Band gap, effective hole mass and effective electron mass of crystals that contain carbon

The following table collects band gap, effective hole mass and effective electron mass for 8 crystals that contain carbon. These are calculated values, obtained with mBJ using VASP 6.6.1. The crystal structures were relaxed beforehand with PBEsol, a different method from the one used for these values. The mean atomic mass follows from the formula alone, so it is not among the calculated results.

```
crystal     structure  band gap (eV)  hole mass (mₑ)  electron mass (mₑ)  mean atomic mass (u)
HfHgCO           P3m1            1.3             1.4                 0.4                 101.8
Si4GeSn3C8        R3m            1.6             0.5                 0.3                  39.8
MgAl2C2         P-3m1            2.4             0.7                 0.4                  20.5
Mg2CdC3N6        C2/m            4.3             1.2                 1.1                  23.4
CdCO3            R-3c            5.5             2.0                 0.7                  34.5
ZnCdC2O6          R-3            5.8             2.0                 0.8                  29.8
Hf2CO6             C2            5.9             2.9                 1.8                  51.7
Si2CO6             C2            8.6             3.1                 0.6                  18.2
```

Crystals with a larger band gap tend to have a larger effective hole mass as well. We should not read too much into this tendency. For MgAl2C2 the band gap is 2.4 eV and for HfHgCO it is 1.3 eV, so MgAl2C2 has the larger band gap. Its effective hole mass, however, is smaller, at 0.7 mₑ against 1.4 mₑ. Among the crystals in the table, Si2CO6 has the largest effective hole mass (3.1 mₑ), and Si4GeSn3C8 has the smallest effective hole mass (0.5 mₑ). On average, the effective hole mass is 2.3 mₑ for the 5 crystals that contain oxygen and 0.8 mₑ for the rest.